# Computed band gap, density and mean nearest-neighbour distance for crystals that contain oxygen

Calculated band gap, density and mean nearest-neighbour distance for 14 crystals that contain oxygen follow. Method: AM05, program: VASP 6.6.1. The mean atomic mass column comes from the chemical formula, not from the calculations.

| crystal | structure | mean atomic mass (u) | band gap (eV) | density (g/cm³) | mean nearest-neighbour distance (Å) |
|---|---|---|---|---|---|
| SiO2 | C2/c | 20.0 | 5.745 | 2.1 | 1.6147 |
| HfSiO4 | I4_1/amd | 45.1 | 5.387 | 7.0 | 1.7107 |
| HfO2 | Pca2_1 | 70.2 | 4.356 | 10.7 | 2.0531 |
| AlBiO3 | R3c | 56.8 | 2.866 | 8.5 | 1.9719 |
| ScVO4 | I4_1/amd | 26.6 | 2.531 | 3.8 | 1.7803 |
| LiZr2BiO6 | P4/mmm | 49.4 | 1.889 | 6.0 | 2.2043 |
| SiGeSn2O8 | I-4 | 38.8 | 1.583 | 6.4 | 1.7962 |
| ZnAgAsO4 | I-4 | 44.6 | 0.885 | 5.0 | 1.8406 |
| Sr2ZrRuO6 | P4/mmm | 46.4 | 0.000 | 5.9 | 2.1541 |
| La2CuO4 | I4/mmm | 57.9 | 0.000 | 6.8 | 2.1935 |
| SrNbO3 | cubic perovskite | 45.7 | 0.000 | 5.8 | 2.1771 |
| AlGaO3 | cubic perovskite | 28.9 | 0.000 | 5.0 | 1.9686 |
| IrW2MoO8 | Cmm2 | 65.3 | 0.000 | 9.9 | 1.9598 |
| NbSnPb2O6 | P4/mmm | 72.2 | 0.000 | 8.8 | 2.1921 |

LiZr2BiO6 has the largest mean nearest-neighbour distance, 2.2043 Å. SiO2 has the smallest, 1.6147 Å. In most pairs of crystals, the one with the higher mean atomic mass also has the larger mean nearest-neighbour distance. Compare IrW2MoO8 and SrNbO3: mean atomic mass is 65.3 u and 45.7 u, mean nearest-neighbour distance is 1.9598 Å and 2.1771 Å. So IrW2MoO8 has the higher mean atomic mass but the smaller mean nearest-neighbour distance.